# Data set: elastic constant C13 and density of crystals that contain oxygen

Here we report the elastic constant C13 and density for 19 crystals that contain oxygen, all calculated with SevenNet-l3i5+D3(BJ) using SevenNet.

| crystal | C13 (GPa) | density (g/cm³) |
|---|---|---|
| ScTi2TaO8 (I-4) | 113.82 | 6.032 |
| CeZrS2O2 (R3m) | 25.85 | 4.729 |
| ScInCdO4 (R3m) | 91.73 | 5.713 |
| YSc2AlO6 (R32) | 75.59 | 4.197 |
| HO (P4_12_12) | 9.76 | 1.839 |
| YInO3 (R32) | 103.55 | 6.023 |
| Ba2Zr2Ti3O12 (R-3) | 72.22 | 5.397 |
| MgSiO3 (R3c) | 122.03 | 3.955 |
| KLiNbSbO6 (R3) | 81.85 | 4.899 |
| LuYO3 (R-3c) | 74.16 | 7.497 |
| NaNbO3 (R3c) | 68.03 | 4.446 |
| LaYScAlO6 (R3) | 85.52 | 5.280 |
| MgGeO3 (P4mm) | 42.58 | 4.192 |
| AgSbO2 (P4mm) | 42.82 | 7.681 |
| Mg2GeSnO6 (R3) | 107.33 | 5.303 |
| LiTaNbAgO6 (R3) | 38.25 | 6.545 |
| LaScNb2O8 (I-4) | 85.87 | 5.452 |
| Sr5Ta2Nb2O15 (P-3m1) | 77.62 | 6.277 |
| LaScTa2O8 (I-4) | 84.97 | 7.452 |

HO shows the lowest elastic constant C13 (9.76 GPa), while MgSiO3 shows the highest (122.03 GPa). Across these crystals, the elastic constant C13 and the density do not relate in any obvious pattern.